Here we collect calculated values of the change in volume per atom, distance to the site's neighbours and maximum gap near the Fermi level for 13 point defects in crystals that contain tin. Every value comes from r2SCAN calculations run in GPAW.

<table>
<tr><th>crystal</th><th>crystal structure</th><th>defect</th><th>change in volume (%)</th><th>mean distance to neighbours (Å)</th><th>max. gap near the Fermi level (eV)</th></tr>
<tr><td>Si5Ge6Sn</td><td>Pm</td><td>Ga-doped, cell of 24 atoms</td><td>0.51</td><td>2.44</td><td>0.5</td></tr>
<tr><td>Si5SnC6</td><td>P3m1</td><td>16.7% N</td><td>-0.66</td><td>1.92</td><td>1.0</td></tr>
<tr><td>Si3Sn</td><td>P-4m2</td><td>Ga-doped, cell of 32 atoms</td><td>-1.36</td><td>2.42</td><td>0.3</td></tr>
<tr><td>Rb2Sn2O3</td><td>R-3m</td><td>25% Bi</td><td>-1.19</td><td>2.14</td><td>0.7</td></tr>
<tr><td>SiGeSnN4</td><td>Imma</td><td>Sb-doped, cell of 28 atoms</td><td>3.16</td><td>2.09</td><td>2.1</td></tr>
<tr><td>SnC</td><td>P6_3mc</td><td>6.25% B</td><td>0.91</td><td>2.21</td><td>0.9</td></tr>
<tr><td>Zn2SiSnN4</td><td>Pc</td><td>25% Al</td><td>0.73</td><td>1.89</td><td>1.9</td></tr>
<tr><td>Si2GeSn</td><td>R3m</td><td>Ga-doped, cell of 28 atoms</td><td>-1.72</td><td>2.41</td><td>0.2</td></tr>
<tr><td>SnPbTeSe</td><td>R3m</td><td>14.3% Cl</td><td>2.37</td><td>3.22</td><td>0.5</td></tr>
<tr><td>ZrSn3O8</td><td>Immm</td><td>In-doped, cell of 24 atoms</td><td>1.56</td><td>2.15</td><td>2.7</td></tr>
<tr><td>SiSn</td><td>zinc blende</td><td>Ga-doped, cell of 32 atoms</td><td>-1.36</td><td>2.45</td><td>0.8</td></tr>
<tr><td>Si7Sn</td><td>P-4m2</td><td>Ga-doped, cell of 32 atoms</td><td>0.49</td><td>2.41</td><td>0.4</td></tr>
<tr><td>SiGe2Sn</td><td>P-4m2</td><td>25% Ga</td><td>-2.61</td><td>2.47</td><td>0.3</td></tr>
</table>

The change in volume per atom ranges from -2.61 % for SiGe2Sn with 25% Ga up to 3.16 % for Sb-doped SiGeSnN4. There is a tendency, rather than a strict rule, for a larger maximum gap near the Fermi level to accompany a larger change in volume per atom. Compare Si5SnC6 with 16.7% N with SnPbTeSe with 14.3% Cl. The maximum gap near the Fermi level is 1.0 eV for Si5SnC6 with 16.7% N and 0.5 eV for SnPbTeSe with 14.3% Cl, so Si5SnC6 with 16.7% N has the larger maximum gap near the Fermi level, but its change in volume per atom is smaller: -0.66 % against 2.37 %.